# Calculated volume per atom and Young's modulus for crystals that contain selenium

The values in the following table are the volume per atom and Young's modulus of 19 crystals that contain selenium. I obtained them from PET-OMAD-S+D3(BJ) calculations carried out in UPET.

```
crystal      structure  volume per atom (Å³)  Young's modulus (GPa)
Zn2BeSeS2        I-4m2                  17.9                   96.4
LiGaSe2          P-3m1                  18.0                   64.6
Al2Cu2SeS3          C2                  18.2                   82.0
Zn6SeS5          P-4m2                  19.1                   84.9
Zn4SeS3           P3m1                  19.4                   83.1
W2TeSe3          P-3m1                  19.8                  116.2
MgZn2SeS2         P3m1                  20.7                   62.5
MoTeSe              Pm                  21.0                   98.8
Al3Se2S             Cm                  22.3                   54.7
HfSe2             Pa-3                  22.5                   75.7
Zn5Te2Se2S         R3m                  23.1                   69.0
As2Te2Se           R3m                  23.9                   62.2
Al3GaTeSe3          Cm                  24.5                   51.1
Cd6SeS5             Cm                  24.5                   41.2
Cd4SeS3           P3m1                  24.8                   40.5
Sb2Se3            R-3m                  24.8                   60.1
Mg4TeSe2S         Pmm2                  25.9                   34.2
BiSb5Te6Se3         Cm                  28.3                   53.8
Cd5Te2Se2S         R3m                  28.7                   37.1
```

Where one crystal has a larger volume per atom than another, its Young's modulus is usually lower. The tendency does not hold for MoTeSe and LiGaSe2: with 21.0 Å³ the volume per atom of MoTeSe is larger than the 18.0 Å³ of LiGaSe2, while the Young's modulus of MoTeSe, 98.8 GPa, is higher than that of LiGaSe2, 64.6 GPa. Another case that does not fit is W2TeSe3 compared with Al2Cu2SeS3. With 19.8 Å³ against 18.2 Å³, W2TeSe3 has the larger volume per atom, and still its Young's modulus of 116.2 GPa is higher than the 82.0 GPa I obtain for Al2Cu2SeS3. Among the crystals that contain cadmium, 3 in all, the Young's modulus averages 39.6 GPa. The remaining crystals average 71.8 GPa.

Whether all of these crystals can actually be made is not something such calculations reveal, and some exist only on paper.